For each of 14 point defects in crystals that contain antimony, the workflow calculated the distance to the site's neighbours and change in volume per atom with r2SCAN, using VASP. The results are collected in the following table.

```
crystal      crystal structure                                             defect  mean distance to neighbours (Å)  change in volume (%)
KSb2                      C2/m                                           8.33% Sr                            3.830                 −1.20
Mg14SiSb                 P-6m2                                           7.14% Li                            3.135                 −1.07
InSb                    Cmc2_1  25% Ti, +3.6% biaxial strain in the (11-20) plane                            2.821                 −2.33
GaInSbAs                   R3m                         Pb-doped, cell of 28 atoms                            2.821                  1.58
AlIn2Sb2As                P3m1                                           12.5% Cd                            2.705                 −0.50
Al3InSb3As                 R3m                                           16.7% Se                            2.704                 −0.44
TaNb5Sb6                    Cm                                           5.56% Si                            2.659                 −1.12
NbFeSb            half-Heusler                         Zr-doped, cell of 24 atoms                            2.638                  1.06
GaIn2Sb3                    Pm                         Ge-doped, cell of 24 atoms                            2.592                 −2.06
AlIn3Sb2As2                 C2                                             25% Si                            2.565                 −2.98
Ga2SbAs                   P3m1                                              25% S                            2.524                  0.57
Al6SbAs5                  P3m1                         Si-doped, cell of 48 atoms                            2.432                 −0.40
Ga3SbAs2                  P3m1                         Ge-doped, cell of 36 atoms                            2.413                 −1.60
K2TaSbO6                P4/mmm                                            16.7% N                            2.013                  2.49
```

Among all entries, K2TaSbO6 with 16.7% N shows the largest change in volume per atom and AlIn3Sb2As2 with 25% Si the smallest change in volume per atom, with values of 2.49 % and −2.98 % respectively. The change in volume per atom gives little indication of the distance to the site's neighbours here, since the two do not follow each other in any clear way.